Crystals of space group P-43m: density and mean nearest-neighbour distance

We ran PET-MAD-S 1.6 calculations in UPET for 14 crystals of space group P-43m. The table shows the resulting density and mean nearest-neighbour distance.

| crystal | density (g/cm³) | mean nearest-neighbour distance (Å) |
|---|---|---|
| TiAl3N4 | 3.52 | 1.91 |
| Mg4Te3Se | 3.66 | 2.68 |
| Mg3CdSe4 | 3.86 | 2.59 |
| GaAl3N4 | 4.02 | 1.90 |
| TaCu3S4 | 5.00 | 2.32 |
| Li2Zn3Te4 | 5.01 | 2.68 |
| Zn4Se3S | 5.02 | 2.40 |
| Cd4TeS3 | 5.06 | 2.60 |
| ScIn3N4 | 6.00 | 2.13 |
| Cd3HgSe4 | 6.09 | 2.66 |
| Ga3SbN4 | 6.19 | 2.02 |
| Al3GaBi4 | 6.33 | 2.76 |
| Zr4PdPt3Ge4 | 9.52 | 2.67 |
| Hf3TaC4 | 10.33 | 2.12 |

We find no clear link between density and mean nearest-neighbour distance in this data. Al3GaBi4 has the largest mean nearest-neighbour distance in the table, with 2.76 Å. GaAl3N4 has the smallest mean nearest-neighbour distance, with 1.90 Å.